The table below lists the lattice parameter c and formation energy of 9 crystals of space group Cmc2_1 that contain phosphorus. All values were calculated with SevenNet-l3i5 in SevenNet 0.13.0.

```
crystal	c (Å)	formation energy (eV/atom)
WP2	5.02	-0.415
MoP2	5.05	-0.565
B3AsP2	5.40	-0.267
B3SbP2	5.59	-0.083
Ga2InP3	6.53	-0.349
Al3As2P	6.54	-0.546
BaSrCuP2	7.22	-0.802
BaSrHgP2	7.30	-0.865
BaSrZnP2	7.49	-0.956
```

When the crystals are compared in pairs, the one with the higher formation energy usually has the smaller lattice parameter c. An exception to this tendency is formed by B3SbP2 and WP2. The formation energy of B3SbP2 is higher (-0.083 eV/atom against -0.415 eV/atom), yet its lattice parameter c (5.59 Å) is larger than that of WP2 (5.02 Å). When the mean formation energy is taken separately, -0.874 eV/atom is obtained for the 3 crystals that contain strontium and -0.371 eV/atom for the others.